Below are distance to the site's neighbours, density of states near the Fermi level and change in volume per atom for 18 palladium-doped crystals. Every value comes from PBEsol calculations done in VASP.

```json
[
  {"crystal": "NiPtSi", "crystal structure": "half-Heusler", "defect": "Pd-doped, cell of 24 atoms", "mean distance to neighbours (Å)": 2.378, "DOS within 0.4 eV of the Fermi level (states/eV per atom)": 0.443, "change in volume (%)": -0.07},
  {"crystal": "TaIrSi", "crystal structure": "Pnma", "defect": "Pd-doped, cell of 24 atoms", "mean distance to neighbours (Å)": 2.425, "DOS within 0.4 eV of the Fermi level (states/eV per atom)": 0.336, "change in volume (%)": 0.11},
  {"crystal": "Cu3SbSe4", "crystal structure": "I-42m", "defect": "Pd-doped, cell of 32 atoms", "mean distance to neighbours (Å)": 2.440, "DOS within 0.4 eV of the Fermi level (states/eV per atom)": 0.429, "change in volume (%)": 0.63},
  {"crystal": "NiAs2", "crystal structure": "Pnnm", "defect": "Pd-doped, cell of 24 atoms", "mean distance to neighbours (Å)": 2.469, "DOS within 0.4 eV of the Fermi level (states/eV per atom)": 0.368, "change in volume (%)": 1.96},
  {"crystal": "NbPt4MoSi6", "crystal structure": "Pm", "defect": "Pd-doped, cell of 24 atoms", "mean distance to neighbours (Å)": 2.472, "DOS within 0.4 eV of the Fermi level (states/eV per atom)": 0.229, "change in volume (%)": -0.12},
  {"crystal": "CoNiSi2Ge2", "crystal structure": "R3m", "defect": "Pd-doped, cell of 24 atoms", "mean distance to neighbours (Å)": 2.487, "DOS within 0.4 eV of the Fermi level (states/eV per atom)": 0.297, "change in volume (%)": 3.27},
  {"crystal": "Co", "crystal structure": "fcc", "defect": "Pd-doped, cell of 27 atoms", "mean distance to neighbours (Å)": 2.512, "DOS within 0.4 eV of the Fermi level (states/eV per atom)": 1.115, "change in volume (%)": 1.72},
  {"crystal": "MnFeNi6", "crystal structure": "Fm-3m", "defect": "Pd-doped, cell of 32 atoms", "mean distance to neighbours (Å)": 2.532, "DOS within 0.4 eV of the Fermi level (states/eV per atom)": 0.869, "change in volume (%)": 1.46},
  {"crystal": "Al6Cu2Ru", "crystal structure": "P-3m1", "defect": "Pd-doped, cell of 36 atoms", "mean distance to neighbours (Å)": 2.551, "DOS within 0.4 eV of the Fermi level (states/eV per atom)": 0.386, "change in volume (%)": 0.57},
  {"crystal": "Cu", "crystal structure": "fcc", "defect": "Pd-doped, cell of 27 atoms", "mean distance to neighbours (Å)": 2.562, "DOS within 0.4 eV of the Fermi level (states/eV per atom)": 0.269, "change in volume (%)": 1.38},
  {"crystal": "MnNiSb", "crystal structure": "half-Heusler", "defect": "Pd-doped, cell of 24 atoms", "mean distance to neighbours (Å)": 2.614, "DOS within 0.4 eV of the Fermi level (states/eV per atom)": 0.305, "change in volume (%)": 2.03},
  {"crystal": "MnNi2Sb", "crystal structure": "Heusler", "defect": "Pd-doped, cell of 32 atoms", "mean distance to neighbours (Å)": 2.662, "DOS within 0.4 eV of the Fermi level (states/eV per atom)": 0.569, "change in volume (%)": 1.38},
  {"crystal": "YIr2", "crystal structure": "cubic Laves", "defect": "Pd-doped, cell of 24 atoms", "mean distance to neighbours (Å)": 2.676, "DOS within 0.4 eV of the Fermi level (states/eV per atom)": 0.694, "change in volume (%)": 0.14},
  {"crystal": "Pt2Si", "crystal structure": "I4/mmm", "defect": "Pd-doped, cell of 24 atoms", "mean distance to neighbours (Å)": 2.688, "DOS within 0.4 eV of the Fermi level (states/eV per atom)": 0.275, "change in volume (%)": -0.09},
  {"crystal": "Al2CuRu", "crystal structure": "Cmme", "defect": "Pd-doped, cell of 32 atoms", "mean distance to neighbours (Å)": 2.694, "DOS within 0.4 eV of the Fermi level (states/eV per atom)": 0.482, "change in volume (%)": 0.74},
  {"crystal": "AlPt3", "crystal structure": "P4/mbm", "defect": "Pd-doped, cell of 32 atoms", "mean distance to neighbours (Å)": 2.722, "DOS within 0.4 eV of the Fermi level (states/eV per atom)": 0.534, "change in volume (%)": -0.10},
  {"crystal": "Al5Ag", "crystal structure": "C2/m", "defect": "Pd-doped, cell of 36 atoms", "mean distance to neighbours (Å)": 2.801, "DOS within 0.4 eV of the Fermi level (states/eV per atom)": 0.343, "change in volume (%)": -0.93},
  {"crystal": "RuSn2", "crystal structure": "I4/mcm", "defect": "Pd-doped, cell of 24 atoms", "mean distance to neighbours (Å)": 2.828, "DOS within 0.4 eV of the Fermi level (states/eV per atom)": 0.581, "change in volume (%)": 0.60}
]
```

At the top of the range sits Pd-doped CoNiSi2Ge2, with a change in volume per atom of 3.27 %. Pd-doped Al5Ag is at the bottom with −0.93 %. Across these crystals, distance to the site's neighbours and change in volume per atom do not follow each other in any evident way.